For 7 crystals of two elements, the table gives minimum direct gaps as calculated with SOGGA in VASP. The crystal structures were relaxed beforehand with another method, r2SCAN+D3(BJ). Unlike the other columns, the mean atomic mass comes from the formula, not from the calculations.

| crystal | structure | minimum direct gap (eV) | mean atomic mass (u) |
|---|---|---|---|
| H4C5 | P2_1/c | 3.11 | 7.12 |
| C5F4 | P2_1/c | 2.98 | 15.12 |
| C5Cl4 | P2_1/c | 2.12 | 22.43 |
| C5Br4 | P2_1/c | 1.85 | 42.19 |
| GaS | R3m | 1.67 | 50.89 |
| GaSe | R3m | 0.87 | 74.35 |
| GaTe | R3m | 0.57 | 98.66 |

- Sorted by minimum direct gap, the crystals stand in exactly the reverse order of the one by mean atomic mass, without exception.
- Replacing one element by the next heavier member of its group, as in C5F4 2.98 eV, C5Cl4 2.12 eV, C5Br4 1.85 eV, lowers the minimum direct gap at every step.
- H4C5 shows the largest minimum direct gap here (3.11 eV), GaTe the smallest (0.57 eV).
- A mean minimum direct gap of 2.52 eV belongs to the 4 crystals that contain carbon. For the remaining crystals it is 1.04 eV.